The values in the following table, the surface energy, minimum direct gap and ionisation energy of 8 films with (001) faces, were obtained from PBE calculations in CP2K 2026.2.

| crystal | crystal structure | film | surface energy (J/m²) | minimum direct gap (eV) | ionisation energy (eV) |
|---|---|---|---|---|---|
| ZnF2(001) | rutile | 4.8 Å | 0.668 | 4.078 | 8.0 |
| SiO2(001) | P4_12_12 | 7.1 Å | 1.860 | 3.459 | 8.2 |
| LaNbO4(001) | I4_1/a | 11.7 Å | 0.649 | 3.958 | 6.9 |
| MoSBr(001) | F-43m | 15.1 Å | 0.295 | 0.523 | 5.0 |
| BiVO4(001) | I4_1/a | 8.8 Å | 0.397 | 2.018 | 7.3 |
| Sc2AlN3(001) | Immm | 13.7 Å | 2.601 | 0.695 | 3.4 |
| HfSnO4(001) | P2/c | 7.9 Å | 1.192 | 1.860 | 6.0 |
| HfTiO4(001) | P2/c | 10.3 Å | 1.166 | 2.154 | 6.0 |

Of the crystals in the table, Sc2AlN3(001) has the highest surface energy, at 2.601 J/m², while MoSBr(001) has the lowest, at 0.295 J/m². For these crystals, there is no evident connection between the ionisation energy and the surface energy.